Below are 8 point defects in crystals that contain niobium with their change in volume per atom and distance to the site's neighbours, all calculated with r2SCAN+SOC using the unnamed code.

| crystal | crystal structure | defect | change in volume (%) | mean distance to neighbours (Å) |
|---|---|---|---|---|
| Nb | bcc | 6.25% Ba | 3.8 | 2.98 |
| Nb5Si3 | P6_3/mcm | 5% Hf | 0.6 | 2.69 |
| NbS | NiAs type | Sb-doped, cell of 48 atoms | 1.9 | 2.66 |
| Nb2Al3Cu | P6_3/mmc | 16.7% Pd | 0.6 | 2.51 |
| Ta4NbN5 | P-6m2 | Zr-doped, cell of 40 atoms | 0.6 | 2.28 |
| NbCu3S4 | P-43m | Ti-doped, cell of 32 atoms | -0.2 | 2.27 |
| NbC | rock salt | Sc-doped, cell of 32 atoms | 0.4 | 2.26 |
| NbN | NiAs type | Re-doped, cell of 36 atoms | -0.4 | 2.15 |

As a tendency, the distance to the site's neighbours is larger where the change in volume per atom is larger. Sb-doped NbS and Nb5Si3 with 5% Hf go against it. Although the change in volume per atom of Sb-doped NbS (1.9 %) is larger than that of Nb5Si3 with 5% Hf (0.6 %), its distance to the site's neighbours (2.66 Å) is smaller than the 2.69 Å of Nb5Si3 with 5% Hf.